The table below lists the band gap and ionisation energy of 8 films that contain fluorine, all calculated with PBE0@PBE in GPAW. The geometries come from an earlier relaxation with r2SCAN.

| crystal | crystal structure | film | band gap (eV) | ionisation energy (eV) |
|---|---|---|---|---|
| BaCdAsF(100) | P4/nmm | 8.8 Å | 2.2 | 4.2 |
| SrBrF(100) | P4/nmm | 10.4 Å | 6.0 | 7.1 |
| Cs2PtF6(110) | Fm-3m | 9.5 Å | 5.4 | 8.5 |
| Cs3AlF6(110) | Fm-3m | 13.0 Å | 7.7 | 8.6 |
| BaClF(100) | P4/nmm | 4.3 Å | 7.5 | 8.6 |
| KHF2(100) | I4/mcm | 11.2 Å | 9.8 | 10.5 |
| ZnF2(110) | rutile | 13.6 Å | 6.5 | 10.7 |
| BeF2(0001) | P3_121 | 8.7 Å | 10.2 | 12.0 |

The table spans band gap values from 2.2 eV for BaCdAsF(100) up to 10.2 eV for BeF2(0001). In most cases, the crystals with a higher ionisation energy also show a larger band gap. Counterexample: ZnF2(110), ionisation energy 10.7 eV, band gap 6.5 eV, against Cs3AlF6(110), ionisation energy 8.6 eV, band gap 7.7 eV. The ionisation energy is higher for ZnF2(110), the band gap smaller. Despite nearly matching ionisation energy (10.5 eV for KHF2(100), 10.7 eV for ZnF2(110)), the two differ clearly in band gap, with 9.8 eV and 6.5 eV.